This exercise uses calculated data for 6 crystals that contain titanium. The table gives volume per atom and density, obtained with PBE in VASP 6.6.1. The mean atomic mass is not a calculated result. It follows directly from the chemical formula.

```
crystal	structure	mean atomic mass (u)	volume per atom (Å³)	density (g/cm³)
Ti2SnTe3	I4/mmm	99.54	30.7	5.388
KMg2Ti	P6_3/mmc	33.89	25.9	2.177
TiTa	zinc blende	114.41	25.3	7.500
Ti2GaS3	P-6m2	43.61	17.5	4.138
TiSi6	P6/mmm	30.91	17.4	2.952
TiBe3AlB4	P6/mmm	16.13	15.3	1.744
```

Look at the column for the volume per atom. Its largest entry, 30.7 Å³, is that of Ti2SnTe3. Its smallest entry, 15.3 Å³, is that of TiBe3AlB4. There is a general trend between the volume per atom and the mean atomic mass. It is not strict, but a larger volume per atom mostly means a higher mean atomic mass. Ti2SnTe3 and TiTa run against this tendency. Although Ti2SnTe3 has the larger volume per atom (30.7 Å³, compared with 25.3 Å³ for TiTa), its mean atomic mass of 99.54 u is lower than the 114.41 u of TiTa.